We calculated the elastic constant C44, maximum zone-centre phonon frequency without LO shift and bulk modulus for 10 crystals that contain carbon with PET-OMat-S in UPET. The results are given in the table.

```
crystal	structure	C44 (GPa)	max. phonon at Γ, no LO shift (cm⁻¹)	bulk modulus (GPa)
V4WCN4	P3m1	184	711	335
HfTa2C3	I4/mmm	159	640	283
HfTaWC3	I4mm	139	657	291
TaAlMoC	P6_3mc	124	633	177
GdB3C3	R3m	54	1074	142
ZrCrSiC	R3m	28	596	146
Ti4V2CN	P-3m1	27	631	148
ThIn4C4	I4/m	18	527	110
GePb2C	P6_3mc	17	404	46
Hf4As4C	I4/mmm	2	348	85
```

The bulk modulus was highest for V4WCN4 and lowest for GePb2C, with values of 335 GPa and 46 GPa. On the whole, the bulk modulus was higher where the elastic constant C44 was higher. This did not hold for GdB3C3 and Ti4V2CN. Although the elastic constant C44 was higher for GdB3C3 (54 GPa) than for Ti4V2CN (27 GPa), the bulk modulus of GdB3C3 (142 GPa) was lower than that of Ti4V2CN (148 GPa).